For 18 crystals of three elements, minimum direct gaps were calculated with r2SCAN in GPAW 26.7.0 and are given in the table. The structures used here came from an earlier relaxation with PBEsol. The mean atomic mass needed no calculation beyond the formula.

```
crystal   structure  mean atomic mass (u)  minimum direct gap (eV)
CsBrF6          R-3                  40.9                      4.3
YNbO4         P-4m2                  41.0                      2.6
Si2GeN4         R3m                  26.4                      3.2
AlGa3Sb4      P-43m                  90.4                      0.8
Ga2HgTe4        I-4                 121.5                      1.2
LiYS2          R-3m                  40.0                      3.3
Li2CuSb       F-43m                  49.8                      1.6
Sc2SeO2      I4/mmm                  40.2                      2.5
BiVO4      I4_1/amd                  54.0                      2.7
Na2WO4       spinel                  42.0                      5.6
YAlN2          P3m1                  36.0                      3.0
InCuO2     P6_3/mmc                  52.6                      1.2
Al7As3P4         Cm                  38.4                      2.1
LaScO3        P-6m2                  46.4                      2.4
Al5Ga3N8         Cm                  28.5                      3.9
TiGeO4        I-4m2                  30.7                      3.1
GaIn2P3        P3m1                  65.4                      1.0
Cd3SeS2        P3m1                  80.1                      1.2
```

The largest minimum direct gap was found for Na2WO4, at 5.6 eV. The smallest minimum direct gap was that of AlGa3Sb4, at 0.8 eV. Where the mean atomic mass was higher, the minimum direct gap was mostly smaller. Na2WO4 and YAlN2 did not fit the tendency. Na2WO4 had the higher mean atomic mass, 42.0 u against 36.0 u, and still the larger minimum direct gap, 5.6 eV against 3.0 eV.